For 10 crystals that contain silicon, we calculated the Poisson's ratio, bulk modulus and Young's modulus with MACE-MPA-0 in MACE, and the results are listed in the table.

| crystal | structure | Poisson's ratio | bulk modulus (GPa) | Young's modulus (GPa) |
|---|---|---|---|---|
| NbMo2Si6 | C222 | 0.232 | 248 | 398.85 |
| Nb2CrSi6 | C222 | 0.219 | 207 | 349.85 |
| CoSi | CsCl type | 0.387 | 264 | 178.38 |
| NiPdSi2 | Pmn2_1 | 0.317 | 159 | 175.42 |
| Ti5NiSiPbB | Pm | 0.283 | 134 | 175.25 |
| CdSiH2O4 | Pm | 0.281 | 125 | 164.84 |
| ScInSiGeO7 | P1 | 0.326 | 139 | 144.68 |
| MgZn3Si4O12 | C2 | 0.234 | 80 | 126.89 |
| Cd4SiSnO8 | F-43m | 0.371 | 124 | 96.06 |
| Zr3Si3N8 | Pm | 0.394 | 126 | 80.18 |

- The Young's modulus runs from 80.18 GPa for Zr3Si3N8 up to 398.85 GPa for NbMo2Si6.
- On the whole, Young's modulus and bulk modulus move in the same direction here. Crystals with a higher Young's modulus mostly show a higher bulk modulus.
- The tendency does not hold everywhere. Take MgZn3Si4O12 and Zr3Si3N8: MgZn3Si4O12 has the higher Young's modulus, 126.89 GPa against 80.18 GPa, but its bulk modulus of 80 GPa is lower than the 126 GPa of Zr3Si3N8.